Mean nearest-neighbour distance, density of states near the Fermi level, maximum zone-centre phonon frequency without LO shift and minimum optical phonon frequency of crystals that contain oxygen

Calculations with PBEsol in the unnamed plane-wave code give the mean nearest-neighbour distance, density of states near the Fermi level, maximum zone-centre phonon frequency without LO shift and minimum optical phonon frequency of the 7 crystals that contain oxygen shown in the table.

```
crystal,structure,mean nearest-neighbour distance (Å),DOS within 0.2 eV of the Fermi level (states/eV per atom),"max. phonon at Γ, no LO shift (cm⁻¹)",min. optical phonon at Γ (cm⁻¹)
Ba3MgO,Pm-3m,2.976,1.0,138.42,44.5
Y6O,P-31m,2.410,1.4,300.32,99.0
MgSc3O,Pm-3m,2.405,0.6,419.90,200.7
HfNbPb2O6,P4/mmm,2.196,0.4,684.57,-72.2
TiBiO3,cubic perovskite,2.123,0.5,537.18,-78.4
CaVO3,cubic perovskite,2.033,0.3,635.99,101.7
FeBO3,R-3c,1.511,0.6,1182.67,196.1
```

A larger mean nearest-neighbour distance mostly goes with a lower maximum zone-centre phonon frequency without LO shift in this table. Compare HfNbPb2O6 and TiBiO3: the mean nearest-neighbour distance is 2.196 Å for HfNbPb2O6 and 2.123 Å for TiBiO3, so HfNbPb2O6 has the larger mean nearest-neighbour distance. Its maximum zone-centre phonon frequency without LO shift, however, is higher: 684.57 cm⁻¹ against 537.18 cm⁻¹. The mean nearest-neighbour distance ranges from 1.511 Å for FeBO3 to 2.976 Å for Ba3MgO. The table of phonon frequencies should be read with one convention in mind: a negative value marks an imaginary frequency. Where such a value occurs, the structure is not stable in this form.